## Computed minimum direct gap, electron affinity and ionisation energy for sheets that contain sulfur

We ran r2SCAN calculations in GPAW for 15 sheets that contain sulfur. The table shows the resulting minimum direct gap, electron affinity and ionisation energy. The structures were relaxed beforehand with PBE+D3(BJ).

\begin{tabular}{lrrrr}
\hline
crystal & form & minimum direct gap (eV) & electron affinity (eV) & ionisation energy (eV) \\
\hline
ZrS2 & 2 layers & 1.97 & 5.4 & 6.7 \\
TiSnS4 & 2 layers & 0.97 & 6.4 & 6.7 \\
Al2SeS & 3 layers & 2.84 & 4.1 & 5.9 \\
PtS2 & parallel, S over Pt & 1.64 & 4.8 & 6.1 \\
Hf3Te2SeS3 & single layer & 1.18 & 4.8 & 5.1 \\
HfTeS & parallel, S over Hf & 0.82 & 5.2 & 5.5 \\
WTeS & 2 layers & 1.78 & 3.1 & 3.7 \\
Hf2TiS6 & single layer & 0.83 & 5.6 & 6.4 \\
TiS2 & 3 layers & 1.05 & 6.2 & 6.5 \\
ZrSnS4 & single layer & 1.29 & 6.3 & 6.9 \\
Ga2SeS & 2 layers & 2.30 & 3.7 & 5.9 \\
WS2 & 3 layers & 1.99 & 4.1 & 5.3 \\
Bi2Te2S & single layer & 1.60 & 4.4 & 5.6 \\
SnS2 & 4 layers & 2.02 & 5.2 & 6.9 \\
TiSeS & single layer & 1.17 & 5.7 & 6.5 \\
\hline
\end{tabular}

Crystals with a larger electron affinity mostly have a higher ionisation energy as well. The trend fails for Hf3Te2SeS3 and Ga2SeS. Hf3Te2SeS3 has the larger electron affinity of the two, 4.8 eV against 3.7 eV. Still, its ionisation energy is lower, at 5.1 eV against 5.9 eV.